# Computed mean nearest-neighbour distance, density and formation energy in crystals that contain strontium

For 13 crystals that contain strontium, we collect here the mean nearest-neighbour distance, density and formation energy as obtained from optB88-vdW calculations carried out in CP2K.

| crystal | structure | mean nearest-neighbour distance (Å) | density (g/cm³) | formation energy (eV/atom) |
|---|---|---|---|---|
| Rb3Sr | Cu3Au type | 4.805 | 1.8 | 0.1062 |
| SrCa3 | Cu3Au type | 3.980 | 1.9 | 0.0166 |
| Ba3SrBi2 | Immm | 3.632 | 5.6 | -0.8636 |
| Ba3SrBiSb | Imm2 | 3.584 | 5.2 | -0.9038 |
| Ba3SrSb2 | Immm | 3.559 | 4.8 | -0.9462 |
| Sr4Te3S | Pm-3m | 3.271 | 4.5 | -1.9490 |
| SrCd2Ge2 | I4/mmm | 2.882 | 6.0 | -0.3086 |
| SrHg2As2 | R-3m | 2.820 | 7.5 | -0.3151 |
| SrSi2 | I4_1/amd | 2.615 | 3.5 | -0.3408 |
| SrCaN | P2/m | 2.475 | 3.0 | -0.8328 |
| SrCaN | P2/c | 2.468 | 3.0 | -0.8318 |
| SrS3 | Aea2 | 2.342 | 3.0 | -1.3003 |
| SrGeN2 | P4/nmm | 2.069 | 5.4 | -0.5481 |

The formation energy does not follow the mean nearest-neighbour distance in any recognizable way across these crystals.